Below are 13 point defects in crystals that contain phosphorus with their maximum atomic spin moment and distance to the site's neighbours. All values come from PBE calculations run in the unnamed code.

| crystal | crystal structure | defect | max. spin moment of an atom (μB) | mean distance to neighbours (Å) |
|---|---|---|---|---|
| CoWP | Pnma | 25% V | 0.4 | 2.75 |
| NbCrP | Pnma | Ni-doped, cell of 24 atoms | 1.1 | 2.67 |
| Fe4AsP | P4mm | 12.5% Zn | 2.4 | 2.48 |
| Al2AsP | P-4m2 | Ti-doped, cell of 32 atoms | 0.7 | 2.45 |
| MnP4 | P-1 | Ge-doped, cell of 30 atoms | 0.3 | 2.33 |
| MnPTe3 | – | Be-doped, sheet, cell of 30 atoms | 3.7 | 2.31 |
| SnP2O7 | P-1 | As-doped, cell of 40 atoms | 0.3 | 2.28 |
| InTlP2S7 | C2 | 25% Ge | 0.3 | 2.25 |
| Zr2Co6Cu6P7 | Pm | 7.14% C | 0.5 | 2.19 |
| CsPH2O4 | P2_1/m | Ge-doped, cell of 32 atoms | 0.2 | 1.77 |
| Al2P3H3O9 | P6_3/m | F-doped, cell of 34 atoms | 0.1 | 1.72 |
| TiPN3 | Amm2 | C-doped, cell of 30 atoms | 0.2 | 1.71 |
| In2PO5 | P-1 | N-doped, cell of 32 atoms | 0.1 | 1.61 |

The distance to the site's neighbours mostly follows the maximum atomic spin moment. A crystal whose maximum atomic spin moment is larger usually also has a larger distance to the site's neighbours. Be-doped MnPTe3 goes against this tendency. Its maximum atomic spin moment is larger than that of CoWP with 25% V (3.7 μB against 0.4 μB), yet its distance to the site's neighbours is smaller (2.31 Å against 2.75 Å). Zr2Co6Cu6P7 with 7.14% C and Ge-doped MnP4 form a further exception. Zr2Co6Cu6P7 with 7.14% C's maximum atomic spin moment is larger, at 0.5 μB against 0.3 μB, and still its distance to the site's neighbours is smaller: 2.19 Å against 2.33 Å for Ge-doped MnP4.